Results for crystals of space group Pa-3, Young's modulus and elastic constant C11

Calculated Young's modulus and elastic constant C11 are given for 6 crystals of space group Pa-3. The calculations were done with PBEsol in GPAW 26.7.0. The mean atomic mass is not a result of the calculations. It follows from the formula.

| crystal | Young's modulus (GPa) | C11 (GPa) | mean atomic mass (u) |
|---|---|---|---|
| CdSe2 | 54 | 82.24 | 90.1 |
| InAs | 70 | 91.36 | 94.9 |
| GaAs | 105 | 121.53 | 72.3 |
| AlAs | 106 | 125.25 | 51.0 |
| AlP | 125 | 149.43 | 29.0 |
| SnO2 | 276 | 349.70 | 50.2 |

At the top of the range in Young's modulus stands SnO2, with 276 GPa. At the bottom stands CdSe2, with 54 GPa. If the table is ordered by elastic constant C11, the order by Young's modulus is obtained as well. This holds for every crystal. Down one group, with all else kept, the Young's modulus falls step by step: AlAs 106 GPa, GaAs 105 GPa, InAs 70 GPa.